### Poisson's ratio, bulk modulus and shear modulus of crystals that contain oxygen

This page lists the Poisson's ratio, bulk modulus and shear modulus of 16 crystals that contain oxygen. I calculated all values with PBE+U in the unnamed code.

```
crystal,structure,Poisson's ratio,bulk modulus (GPa),shear modulus (GPa)
HfGeO4,F-43m,0.41,93.9,18.2
ZrSiO4,F-43m,0.41,102.7,20.2
SnSiO4,F-43m,0.40,104.8,21.9
TiSiO4,F-43m,0.39,111.2,25.9
SrCeO3,P3m1,0.38,103.2,27.3
GaInCu2O4,P-3m1,0.36,126.5,39.2
SiGeO4,F-43m,0.36,126.0,39.8
ScGaCu2O4,P-3m1,0.35,135.0,46.5
AlGaCu2O4,P-3m1,0.32,153.2,62.3
La2SnPbO6,R-3,0.30,85.1,40.1
Zn2AlGa2InO8,C2/m,0.29,159.5,76.3
La2HfPbO6,R-3,0.29,89.0,43.8
La2ZrPbO6,R-3,0.29,87.5,43.2
ZrGeO4,Cmmm,0.28,198.8,102.6
HfGeO4,Cmmm,0.27,205.4,108.8
BaSrZrTiO6,F-43m,0.25,158.3,95.1
```

- Mean Poisson's ratio: 0.39 for the 4 crystals that contain silicon, 0.32 for all others.
- On the whole, shear modulus falls as Poisson's ratio rises in this table, with some exceptions.
- One exception is AlGaCu2O4: its Poisson's ratio is higher than that of La2ZrPbO6 (0.32 against 0.29), yet its shear modulus is higher (62.3 GPa against 43.2 GPa).